## Results for crystals of three elements: maximum zone-centre phonon frequency without LO shift and mean nearest-neighbour distance

The table lists the maximum zone-centre phonon frequency without LO shift and mean nearest-neighbour distance of 9 crystals of three elements, which we calculate with MACE-MPA-0+D3(BJ) in MACE.

```
crystal   structure  max. phonon at Γ, no LO shift (cm⁻¹)  mean nearest-neighbour distance (Å)
SnCO4           I-4                                   916                                 1.50
Ti2SnO6        C222                                   881                                 1.83
ScGaO3       I4/mcm                                   859                                 1.97
YAlN2      I4_1/amd                                   635                                 2.04
YAlS3           R32                                   364                                 2.47
Tl3BiCl6      Fm-3m                                   275                                 2.99
Hf3TiSe8      P-4m2                                   231                                 2.62
CuAsBr4        C2/m                                   222                                 2.63
CuSbI4         P2/m                                   169                                 2.88
```

In most cases a larger mean nearest-neighbour distance comes with a lower maximum zone-centre phonon frequency without LO shift. A case that does not fit is the comparison of Tl3BiCl6 (mean nearest-neighbour distance 2.99 Å, maximum zone-centre phonon frequency without LO shift 275 cm⁻¹) with CuAsBr4 (mean nearest-neighbour distance 2.63 Å, maximum zone-centre phonon frequency without LO shift 222 cm⁻¹), where the larger mean nearest-neighbour distance is accompanied by a higher maximum zone-centre phonon frequency without LO shift. Tl3BiCl6 gives the largest mean nearest-neighbour distance, 2.99 Å. At the other end, SnCO4 gives 1.50 Å.